Calculations with PET-MAD-S 1.6 in UPET 0.3.1 gave the density and mean nearest-neighbour distance of 12 crystals that contain barium. The table below shows the results. Unlike the other values, the mean atomic mass follows directly from the formula.

```
crystal                    mean atomic mass (u)  density (g/cm³)  mean nearest-neighbour distance (Å)
K5BaSrSb3 (I-4m2)                         78.57            3.019                                3.585
BaSr3Pb4 (Cm)                            153.62            6.680                                3.329
Ba2CaAs2 (Cmc2_1)                         92.92            4.276                                3.069
Ba4SrAl9 (R3m)                            62.84            3.823                                3.008
BaIF (P4/nmm)                             94.41            5.362                                2.997
BaPtSn (P-6m2)                           150.37            8.267                                2.977
BaCd2AsP (P4mm)                           93.61            5.166                                2.769
BaSr3F8 (C2/m)                            46.01            4.476                                2.515
BaPbO3 (cubic perovskite)                 78.51            8.217                                2.326
Ba3HfSn2O9 (P4/mmm)                       64.79            7.540                                2.240
BaSrTi2O6 (Cm)                            41.67            5.546                                2.046
Ba2ZrSi2O8 (P4bm)                         42.31            4.587                                1.820
```

K5BaSrSb3 has the largest mean nearest-neighbour distance in the table (3.585 Å). The smallest belongs to Ba2ZrSi2O8 (1.820 Å). The table shows a tendency. The larger the mean nearest-neighbour distance, the higher the mean atomic mass, in most cases. Compare K5BaSrSb3 and BaPtSn. The mean nearest-neighbour distance is 3.585 Å for K5BaSrSb3 and 2.977 Å for BaPtSn. The mean atomic mass is 78.57 u for K5BaSrSb3 and 150.37 u for BaPtSn. So K5BaSrSb3 has the larger mean nearest-neighbour distance but the lower mean atomic mass. An additional exception involves Ba4SrAl9 and BaCd2AsP. Ba4SrAl9 has a larger mean nearest-neighbour distance, with 3.008 Å against 2.769 Å for BaCd2AsP. Its mean atomic mass of 62.84 u is nevertheless lower than the 93.61 u of BaCd2AsP. Ba4SrAl9 and BaPtSn have nearly the same mean nearest-neighbour distance, 3.008 Å and 2.977 Å. Their mean atomic mass differs clearly, at 62.84 u and 150.37 u.